For 6 films that contain barium, the density of states near the Fermi level and work function were calculated with LDA using GPAW. The results are given below. Prior to these calculations, the structures were relaxed with r2SCAN.

```
crystal	crystal structure	film	DOS within 0.2 eV of the Fermi level (states/eV per atom)	work function (eV)
BaRh2As2(101)	I4/mmm	11.5 Å	0.5	4.3
BaAg2Ge2(100)	I4/mmm	9.1 Å	0.4	3.9
BaPdSiGe2(100)	I4mm	9.0 Å	0.4	3.8
BaHfAs2(11-20)	R-3m	10.0 Å	0.3	3.6
BaSi2(10-11)	P6/mmm	17.3 Å	0.4	3.3
BaAlSi(11-20)	P-6m2	10.7 Å	0.6	3.3
```

In these data, the work function gives no clear indication of the density of states near the Fermi level.